# Minimum direct gap and effective electron mass of crystals of three elements

We calculated the minimum direct gap and effective electron mass of 9 crystals of three elements with GLLB-SC, using GPAW 26.7.0. The results are summarized in the table. Before these calculations, all structures were relaxed with PBE. The mean atomic mass is not a result of the calculations. It follows directly from the formula.

| crystal | structure | minimum direct gap (eV) | mean atomic mass (u) | electron mass (mₑ) |
|---|---|---|---|---|
| Ge2SeS | Pmm2 | 0.33 | 64 | 0.13 |
| Na2OsO4 | P-62m | 1.22 | 43 | 8.55 |
| MgCu2O4 | I4_1/a | 1.27 | 31 | 1.84 |
| MgCdS2 | R-3m | 3.01 | 50 | 0.33 |
| LiCuO | I4/mmm | 3.09 | 29 | 0.76 |
| SrTiO3 | I4/mcm | 3.90 | 37 | 0.80 |
| GePbCl4 | R-3m | 5.33 | 70 | 0.58 |
| ScGaO3 | R32 | 6.30 | 33 | 0.45 |
| BaClF | P4/nmm | 9.57 | 64 | 0.58 |

Across these entries, the mean atomic mass and the minimum direct gap vary without an evident pattern between them.